## Formation energy, mean nearest-neighbour distance and density of crystals of space group P3m1 that contain carbon, calculated values

I calculated the formation energy, mean nearest-neighbour distance and density of 9 crystals of space group P3m1 that contain carbon with PBEsol in GPAW. The results are in the table.

\begin{tabular}{lrrr}
\hline
crystal & formation energy (eV/atom) & mean nearest-neighbour distance (Å) & density (g/cm³) \\
\hline
Ti3Nb3Si2C4 & -0.788 & 2.23 & 5.9 \\
ZrTaWC3 & -0.533 & 2.21 & 12.2 \\
TaVMoC3 & -0.342 & 2.14 & 10.1 \\
NbSi5C6 & -0.083 & 1.91 & 3.9 \\
Si5GeSnC5 & 0.214 & 1.95 & 4.3 \\
Si5Ge3C4 & 0.402 & 1.99 & 4.0 \\
Ge2C & 0.452 & 2.10 & 5.9 \\
Si4Ge3Pb2C3 & 0.625 & 2.16 & 5.9 \\
ZrVSnC & 0.840 & 2.17 & 6.0 \\
\hline
\end{tabular}

Of the crystals in the table, Ti3Nb3Si2C4 has the largest mean nearest-neighbour distance, 2.23 Å, and NbSi5C6 the smallest mean nearest-neighbour distance, 1.91 Å. There is a tendency for the density to be higher in crystals whose mean nearest-neighbour distance is larger. Compare Ti3Nb3Si2C4 with TaVMoC3: mean nearest-neighbour distance 2.23 Å against 2.14 Å, density 5.9 g/cm³ against 10.1 g/cm³. The mean nearest-neighbour distance of Ti3Nb3Si2C4 is larger, and still its density is lower.